Calculated values, MACE-MPA-0 in MACE 0.3.16: surface energy and mean nearest-neighbour distance for 18 films with (001) faces, one row per crystal.

```
crystal       crystal structure    film  surface energy (J/m²)  mean nearest-neighbour distance (Å)
Na2SO4(001)                Fddd   9.4 Å                   0.34                               1.7413
GeO2(001)                rutile   8.7 Å                   1.80                               1.8415
TiO2(001)              I4_1/amd   7.2 Å                   0.97                               1.9447
MoP4(001)                  C2/c   5.5 Å                   0.93                               2.2308
V4GaS8(001)               F-43m   4.9 Å                   0.32                               2.3024
TiCoSi(001)                Pnma   6.9 Å                   2.74                               2.3640
Ga3Fe(001)             P4_2/mnm  13.0 Å                   1.27                               2.3920
TiNiSi(001)              P4/nmm   6.2 Å                   1.91                               2.4319
PdSi(001)                  Pnma  12.2 Å                   1.47                               2.4569
TiNbSi4(001)               C2/m   7.2 Å                   1.89                               2.4623
FeNi(001)                  Pmma  17.2 Å                   2.39                               2.4889
TiSi2(001)                 Fddd   8.6 Å                   1.75                               2.5376
TaGaAs(001)                  C2  18.0 Å                   1.22                               2.6350
LuAgSe2(001)         P2_12_12_1  13.4 Å                   0.44                               2.6556
Rh(001)                     fcc  11.5 Å                   2.38                               2.6858
AgCl(001)             rock salt   8.4 Å                   0.15                               2.7852
ScSb(001)             rock salt   8.8 Å                   0.55                               2.9006
BaSn(001)                  Cmcm  18.9 Å                   0.47                               3.2969
```

I get the lowest surface energy for AgCl(001) (0.15 J/m²) and the highest surface energy for TiCoSi(001) (2.74 J/m²). I find no clear relation between the mean nearest-neighbour distance and the surface energy in this table. Similar mean nearest-neighbour distance, different surface energy: TiCoSi(001) has 2.3640 Å and 2.74 J/m², Ga3Fe(001) has 2.3920 Å and 1.27 J/m². The 5 crystals that contain silicon have a mean surface energy of 1.95 J/m², the others one of 1.02 J/m².